## Computed density of states near the Fermi level, volume per atom, density and band gap for a set of crystals of space group R3m

This table contains 12 crystals of space group R3m. Their density of states near the Fermi level, volume per atom, density and band gap were not taken from experiment but calculated with PBE+D3(BJ) in Quantum ESPRESSO 7.5.

\begin{tabular}{lrrrr}
\hline
crystal & DOS within 0.2 eV of the Fermi level (states/eV per atom) & volume per atom (Å³) & density (g/cm³) & band gap (eV) \\
\hline
ZnSiPbS4 & 0.3 & 22.120 & 4.6 & 0.000 \\
SnBi2P2I2 & 0.6 & 28.541 & 7.1 & 0.000 \\
AlAgSeO & 0.3 & 16.688 & 5.7 & 0.000 \\
GaSbTe2Se & 0.2 & 26.928 & 6.5 & 0.000 \\
Al2B2PN3 & 0.1 & 9.639 & 3.2 & 0.000 \\
GaAgSeS & 0.8 & 21.754 & 5.5 & 0.000 \\
GaAsTeSe2 & 0.2 & 23.481 & 6.1 & 0.000 \\
Al2CuS4 & 0.2 & 18.375 & 3.2 & 0.000 \\
Si5C3 & 0.3 & 11.281 & 3.2 & 0.000 \\
Zn2SbBr & 0.1 & 28.451 & 4.9 & 0.000 \\
Hg2PBr & 0.1 & 29.751 & 7.1 & 0.000 \\
AlCuSeO & 0.2 & 14.749 & 5.2 & 0.000 \\
\hline
\end{tabular}

The volume per atom and the density largely increase together: the higher the density, the larger the volume per atom in most cases. One deviation is found for AlAgSeO and ZnSiPbS4. The density is 5.7 g/cm³ for AlAgSeO and 4.6 g/cm³ for ZnSiPbS4, while the volume per atom is 16.688 Å³ and 22.120 Å³, so the volume per atom of AlAgSeO is smaller despite its higher density. Another exception is given by GaAgSeS and Zn2SbBr. Although the density of GaAgSeS is higher than that of Zn2SbBr (5.5 g/cm³ against 4.9 g/cm³), the volume per atom of GaAgSeS is smaller (21.754 Å³ against 28.451 Å³). Densities are derived by dividing the mean atomic mass by the volume per atom and multiplying by 1.6605, the mass being given in u, the volume in Å³ and the density in g/cm³.

With PBE+D3(BJ), the calculated band gaps are usually smaller than the measured values.